Crystals that contain nickel: Fermi velocity, volume per atom and density of states near the Fermi level

The table lists the Fermi velocity, volume per atom and density of states near the Fermi level of 9 crystals that contain nickel, calculated with PBEsol in VASP. Mean atomic mass comes from the formula, not from the calculations.

| crystal | mean Fermi velocity (×10⁵ m/s) | mean atomic mass (u) | volume per atom (Å³) | DOS within 0.2 eV of the Fermi level (states/eV per atom) |
|---|---|---|---|---|
| HfNi2 (I4/mmm) | 3.406 | 99 | 13.6 | 0.75 |
| NbGaNi2 (P4/mmm) | 4.496 | 70 | 12.8 | 0.68 |
| NiMo (CsCl type) | 3.356 | 77 | 12.9 | 1.54 |
| MnAlCoNi (P4mm) | 3.660 | 50 | 11.5 | 0.49 |
| Mn2NiPt (P4/mmm) | 3.909 | 91 | 13.1 | 0.74 |
| NiPtW (Imm2) | 4.578 | 146 | 13.6 | 0.58 |
| AlCo2Ni (Pmmm) | 2.037 | 51 | 11.0 | 1.23 |
| AlNiAg (R3m) | 5.232 | 65 | 13.9 | 0.48 |
| MnNiRuGe (F-43m) | 2.898 | 72 | 12.6 | 0.74 |

The Fermi velocity tends to be higher where the volume per atom is larger. Compare HfNi2 and NbGaNi2: the volume per atom is 13.6 Å³ against 12.8 Å³, the Fermi velocity 3.406 ×10⁵ m/s against 4.496 ×10⁵ m/s, so HfNi2 combines a larger volume per atom with a Fermi velocity that is lower. Another pair runs against the tendency: NiMo has the larger volume per atom (12.9 Å³, against 11.5 Å³ for MnAlCoNi) but the lower Fermi velocity (3.356 ×10⁵ m/s, against 3.660 ×10⁵ m/s). The largest volume per atom belongs to AlNiAg, the smallest to AlCo2Ni.